# Formation energy, lattice parameter c, band gap and density for a set of crystals of space group R-3 that contain selenium: calculated values

The table below lists the formation energy, lattice parameter c, band gap and density of 6 crystals of space group R-3 that contain selenium, calculated with PBE+D3(BJ) in GPAW.

```
crystal   formation energy (eV/atom)  c (Å)  band gap (eV)  density (g/cm³)
AsHSe3                          0.23  15.06            0.0              5.8
Hf2TiSe6                       -1.25  18.01            0.0              7.0
TiSn2Se6                       -0.55  17.22            0.0              5.9
GeSn2Se6                       -0.30  17.85            0.2              5.9
MgSbSe3                        -0.48  20.18            0.9              5.0
SrSbSe3                        -0.77  21.13            1.2              4.7
```

Of the crystals in the table, SrSbSe3 has the largest lattice parameter c at 21.13 Å, and AsHSe3 the smallest at 15.06 Å. In general, the band gap is larger where the lattice parameter c is larger, with some exceptions. The tendency does not hold for Hf2TiSe6 and GeSn2Se6: with 18.01 Å the lattice parameter c of Hf2TiSe6 is larger than the 17.85 Å of GeSn2Se6, while the band gap of Hf2TiSe6, 0.0 eV, is smaller than that of GeSn2Se6, 0.2 eV.

Measured band gaps are typically larger than those calculated with PBE+D3(BJ).